This record gives calculated density of states near the Fermi level and formation energy for 8 crystals that contain silicon. The calculations were run in VASP with revTPSS. Unlike the other columns, the mean atomic mass came directly from the composition.

| crystal | structure | mean atomic mass (u) | DOS within 0.2 eV of the Fermi level (states/eV per atom) | formation energy (eV/atom) |
|---|---|---|---|---|
| Si2GeC | Pmn2_1 | 35.2 | 0.146 | 0.11 |
| CdSiN2 | R-3m | 42.1 | 0.201 | 0.47 |
| Si3Ge4C | Pm | 48.3 | 0.162 | 0.28 |
| Si3Sn4C | Pm | 71.4 | 0.302 | 0.19 |
| HfNbSi | Ima2 | 99.8 | 0.575 | -0.77 |
| HfMoSi | Ima2 | 100.8 | 0.544 | -0.64 |
| PtSi | Pnma | 111.6 | 0.222 | -0.70 |
| HfWSi | Ima2 | 130.1 | 0.501 | -0.52 |

The highest density of states near the Fermi level in the table belonged to HfNbSi, at 0.575 states/eV per atom, and the lowest to Si2GeC, at 0.146 states/eV per atom. Crystals with a higher density of states near the Fermi level generally had a higher mean atomic mass as well. The trend did not hold for HfNbSi compared with PtSi. Although HfNbSi had the higher density of states near the Fermi level (0.575 states/eV per atom versus 0.222 states/eV per atom), its mean atomic mass (99.8 u) was lower than that of PtSi (111.6 u). Of the entries, 3 contain hafnium. Their mean density of states near the Fermi level was 0.540 states/eV per atom, against 0.207 states/eV per atom for the others.